## Point defects in crystals that contain aluminium: distance to the site's neighbours and change in volume per atom

Below are the distance to the site's neighbours and change in volume per atom of 7 point defects in crystals that contain aluminium. None of these numbers are measured. They come from PW91 calculations done in SIESTA.

\begin{tabular}{lrrrr}
\hline
crystal & crystal structure & defect & mean distance to neighbours (Å) & change in volume (\%) \\
\hline
Li2AlAg & F-43m & Pb-doped, cell of 32 atoms & 2.8758 & 2.760 \\
GaAlP2 & Pmn2\_1 & 25\% Cd, +1.5\% biaxial strain in the (001) plane & 2.5464 & 2.394 \\
Ti3Al2Ni3 & Pm & 16.7\% Cu & 2.8142 & 1.504 \\
Al2CuIr & Pmmm & 12.5\% Si, −3\% biaxial strain in the (100) plane & 2.7712 & 1.307 \\
AlGaO3 & R3c & 12.5\% Si & 1.8503 & 0.833 \\
AlGaSbAs & R3m & Ge-doped, +2\% biaxial strain in the (0001) plane, cell of 28 atoms & 2.5288 & 0.560 \\
AlBP2 & P-4m2 & Si-doped, cell of 32 atoms & 2.0939 & 0.212 \\
\hline
\end{tabular}

Crystals with a larger change in volume per atom tend to have a larger distance to the site's neighbours as well, though this is a tendency rather than a strict rule. GaAlP2 with 25% Cd goes against this. Its change in volume per atom is larger than that of Ti3Al2Ni3 with 16.7% Cu (2.394 % against 1.504 %), yet its distance to the site's neighbours is smaller (2.5464 Å against 2.8142 Å). The largest change in volume per atom in the table belongs to Pb-doped Li2AlAg (2.760 %), and the smallest to Si-doped AlBP2 (0.212 %).